**Computed mean nearest-neighbour distance, density and lattice parameter c of crystals of space group C222 that contain antimony**

The mean nearest-neighbour distance, density and lattice parameter c shown here were obtained from r2SCAN calculations in the unnamed code for 9 crystals of space group C222 that contain antimony.

```
crystal      mean nearest-neighbour distance (Å)  density (g/cm³)  c (Å)
AlIn3Au2Sb6                               2.7140            6.458   6.11
AlIn3Tl2Sb6                               2.7853            5.995   6.53
Ga8AuSb                                   2.6292            7.391   5.85
AlGa2In3Sb6                               2.7180            5.366   6.38
In6SbAsP4                                 2.5973            5.055   6.05
Ga2InSb3                                  2.6931            5.554   6.29
Al5InSb6                                  2.6871            4.473   6.24
In8AuSb                                   2.8686            7.792   6.56
AlIn3B2Sb6                                2.5037            5.586   6.20
```

In8AuSb came out with the largest mean nearest-neighbour distance, 2.8686 Å, and AlIn3B2Sb6 with the smallest mean nearest-neighbour distance, 2.5037 Å. Crystals with a larger lattice parameter c tended to have a larger mean nearest-neighbour distance as well. An exception to this was Al5InSb6: its lattice parameter c (6.24 Å) was larger than that of AlIn3Au2Sb6 (6.11 Å), but its mean nearest-neighbour distance (2.6871 Å) was smaller than that of AlIn3Au2Sb6 (2.7140 Å).